Calculated values for films that contain phosphorus, electron affinity and ionisation energy

This memo covers 18 films that contain phosphorus. Their electron affinity and ionisation energy come from HSE06@PBE calculations run in GPAW and are given in the table that follows. The structures used here were first relaxed with PBEsol. The tabulated values were then calculated on those fixed structures.

```
crystal,crystal structure,film,electron affinity (eV),ionisation energy (eV)
GaPO4(100),I-4,9.9 Å,4.731,9.872
Zn2PI(11-20),R3m,6.0 Å,3.332,6.160
AlGaInP3(11-20),P3m1,4.0 Å,3.418,6.108
AlGaIn2P4(010),Cm,6.0 Å,4.197,5.979
AlGa2P3(11-20),P3m1,7.7 Å,4.003,5.937
GaInP2(110),I-42d,4.0 Å,3.423,5.920
AlInP2(11-20),R3m,6.0 Å,4.658,5.891
BP(10-10),wurtzite,5.5 Å,4.169,5.875
Al5InAs3P3(010),Cm,12.0 Å,4.082,5.795
AlGaIn3P5(010),Cm,8.1 Å,3.840,5.789
Al2GaAsP2(010),Imm2,11.7 Å,4.040,5.733
AlGa2P2N(100),Imm2,3.6 Å,3.751,5.716
Ga2AsP(010),Cm,11.7 Å,3.671,5.565
Al2InAs2P(100),I-4m2,8.1 Å,3.906,5.564
Ga3As2P(100),Imm2,5.9 Å,4.650,5.489
GaInAsP(010),Pm,10.2 Å,3.873,5.440
AlIn2SbP2(100),Imm2,10.5 Å,3.970,5.249
Mg3P2(11-20),P-3m1,12.4 Å,3.063,4.695
```

Comparing the electron affinity column with the ionisation energy column, we find no clear pattern between the two. Of the crystals listed, GaPO4(100) has the largest electron affinity (4.731 eV) and Mg3P2(11-20) has the smallest electron affinity (3.063 eV).